# Minimum direct gaps of crystals that contain arsenic

The table lists the minimum direct gaps of 10 crystals that contain arsenic, calculated with LDA in VASP. Relaxation of the structures was done first, with r2SCAN. The formula alone determines the mean atomic mass given in the table.

```
crystal             mean atomic mass (u)  minimum direct gap (eV)
Ba2TaAsO6 (Fm-3m)                     63                      2.3
ZnSnAsP (Cc)                          72                      0.2
Al5Sb3As2 (Imm2)                      65                      0.8
GaAlAs2 (P3m1)                        62                      0.6
Al4GaInAs6 (C222)                     62                      1.1
Al5GaAs2P4 (Cm)                       40                      1.4
K4ZnAsP (R3m)                         47                      0.8
AlInAs2 (Pmn2_1)                      73                      0.5
Al2Ga3Sb4As (Imm2)                    83                      0.2
Ga3As2P (I-4m2)                       65                      0.7
```

Where the mean atomic mass is higher, the minimum direct gap is mostly smaller. Ba2TaAsO6 goes against this: its mean atomic mass is higher than that of K4ZnAsP (63 u against 47 u), yet its minimum direct gap is larger (2.3 eV against 0.8 eV). Compare Ba2TaAsO6 and Al4GaInAs6: mean atomic mass 63 u and 62 u, minimum direct gap 2.3 eV and 1.1 eV. Similar in one, clearly apart in the other.

Whether each of these crystals can be made is not shown by such calculations. Some of them exist only on paper.